Here we turn to 8 point defects in crystals that contain lead, whose change in volume per atom, distance to the site's neighbours and substitution energy were calculated with SevenNet-0. All calculations were made in SevenNet, and the table below sets out the results.

```
crystal	crystal structure	defect	change in volume (%)	mean distance to neighbours (Å)	substitution energy (eV)
ZrTi2Pb3O9	P4mm	N-doped, cell of 30 atoms	1.905	1.7559	4.256
NbPbS2	P6_3/mmc	I-doped, cell of 32 atoms	1.903	2.7562	1.108
Mg2SnPb3S6	P3m1	Sb-doped, cell of 36 atoms	1.534	3.0808	1.668
PbO2	P4_2/mnm	C-doped, cell of 24 atoms	1.410	2.2796	6.065
Ta2Pb2O7	Fd-3m	F-doped, cell of 44 atoms	0.625	2.4372	-1.384
CdPbSeS	R3m	Zn-doped, cell of 28 atoms	0.092	2.8827	0.182
LiPb2BiO6	R3	Zr-doped, cell of 30 atoms	-0.460	2.1359	-7.074
Sn3PbTe4	Cmmm	Cu-doped, cell of 32 atoms	-0.650	3.0540	0.843
```

The highest substitution energy in the table belongs to C-doped PbO2 (6.065 eV), the lowest to Zr-doped LiPb2BiO6 (-7.074 eV). As a broad tendency, the crystals with the higher substitution energy are also those with the larger change in volume per atom, but the tendency admits exceptions. The tendency does not hold for C-doped PbO2 and I-doped NbPbS2. Here the crystal with the higher substitution energy, C-doped PbO2 (6.065 eV against 1.108 eV), has the smaller change in volume per atom: 1.410 % against 1.903 %. The energies below are for neutral defects, with the pure elements serving as the source and sink of atoms.